Gathered in the table are 15 crystals that contain hafnium, together with their mean nearest-neighbour distance, formation energy and density as calculated with VASP 6.6.1 using rev-vdW-DF2.

| crystal | mean nearest-neighbour distance (Å) | formation energy (eV/atom) | density (g/cm³) |
|---|---|---|---|
| ZrHfMo4O16 (C2/m) | 1.7974 | -2.5422 | 4.6 |
| ZrHfBr5Cl (Cm) | 2.6180 | -1.6686 | 5.0 |
| HfCl3 (P-31m) | 2.5093 | -1.8111 | 5.1 |
| HfTi2VSi8 (C222) | 2.5210 | -0.5045 | 5.3 |
| HfSn2Se5S (Cm) | 2.6680 | -0.6848 | 6.1 |
| ZrHfTiSe6 (P3m1) | 2.6452 | -1.2727 | 6.1 |
| Hf4Se3S5 (Cm) | 2.5653 | -1.5846 | 6.6 |
| ZrHf2TeSe4S (Cm) | 2.6508 | -1.3251 | 6.7 |
| Hf3TiSe8 (P-3m1) | 2.6229 | -1.2879 | 7.0 |
| ZrHfTaNbSe8 (Pm) | 2.6269 | -1.0612 | 7.0 |
| HfSnTe4 (P2/m) | 2.9010 | -0.4321 | 7.0 |
| Hf4Te4SeS3 (P3m1) | 2.6772 | -1.2076 | 7.3 |
| Hf2NbTe6 (P-31m) | 2.8405 | -0.6621 | 7.9 |
| HfSi2 (I4/mmm) | 2.6827 | -0.3242 | 8.1 |
| HfTaSe4 (P2/m) | 2.6226 | -1.0466 | 8.1 |

The largest mean nearest-neighbour distance in the set belongs to HfSnTe4 (2.9010 Å), and the smallest to ZrHfMo4O16 (1.7974 Å). Taken together, the entries show the formation energy growing with the mean nearest-neighbour distance in most cases, so that a larger mean nearest-neighbour distance mostly goes with a higher formation energy. One departure from the trend concerns ZrHf2TeSe4S and HfTi2VSi8. Although the mean nearest-neighbour distance of ZrHf2TeSe4S is larger, at 2.6508 Å compared with 2.5210 Å, its formation energy is lower, -1.3251 eV/atom against -0.5045 eV/atom. A similar mean nearest-neighbour distance does not guarantee a similar formation energy: HfCl3 and HfTi2VSi8, with 2.5093 Å and 2.5210 Å, have formation energies of -1.8111 eV/atom and -0.5045 eV/atom.